For 11 crystals of space group Cmmm that contain fluorine, the maximum atomic spin moment and volume per atom were obtained from PBE+U calculations in VASP 6.6.1 and are collected in the following table.

```json
[
  {"crystal": "Ni5CuF12", "max. spin moment of an atom (μB)": 1.8, "volume per atom (Å³)": 11.52},
  {"crystal": "KNi2F7", "max. spin moment of an atom (μB)": 2.2, "volume per atom (Å³)": 12.40},
  {"crystal": "LiV2Cu3F12", "max. spin moment of an atom (μB)": 1.9, "volume per atom (Å³)": 12.49},
  {"crystal": "NaCr2Cu3F12", "max. spin moment of an atom (μB)": 2.9, "volume per atom (Å³)": 12.83},
  {"crystal": "Na4MgCo3F12", "max. spin moment of an atom (μB)": 2.8, "volume per atom (Å³)": 12.98},
  {"crystal": "Mn5AgF12", "max. spin moment of an atom (μB)": 4.7, "volume per atom (Å³)": 13.96},
  {"crystal": "Rb4MgNi3F12", "max. spin moment of an atom (μB)": 1.9, "volume per atom (Å³)": 14.07},
  {"crystal": "K4Zn3CoF12", "max. spin moment of an atom (μB)": 2.8, "volume per atom (Å³)": 14.09},
  {"crystal": "K4MgFe3F12", "max. spin moment of an atom (μB)": 3.8, "volume per atom (Å³)": 14.37},
  {"crystal": "Rb4MnCo3F12", "max. spin moment of an atom (μB)": 4.7, "volume per atom (Å³)": 14.92},
  {"crystal": "CsMn2F7", "max. spin moment of an atom (μB)": 3.8, "volume per atom (Å³)": 16.21}
]
```

Crystals with a larger maximum atomic spin moment tend to have a larger volume per atom as well. An exception is found for NaCr2Cu3F12 and Rb4MgNi3F12. The maximum atomic spin moment of NaCr2Cu3F12 is larger (2.9 μB against 1.9 μB), yet its volume per atom is smaller (12.83 Å³ against 14.07 Å³). The trend is not followed by Mn5AgF12 and K4Zn3CoF12 either. With 4.7 μB, Mn5AgF12 has the larger maximum atomic spin moment of the two (compared with 2.8 μB for K4Zn3CoF12), but its volume per atom of 13.96 Å³ is smaller than that of K4Zn3CoF12, 14.09 Å³. A mean volume per atom of 15.03 Å³ is obtained for the 3 crystals that contain manganese, and one of 13.09 Å³ for the remaining crystals.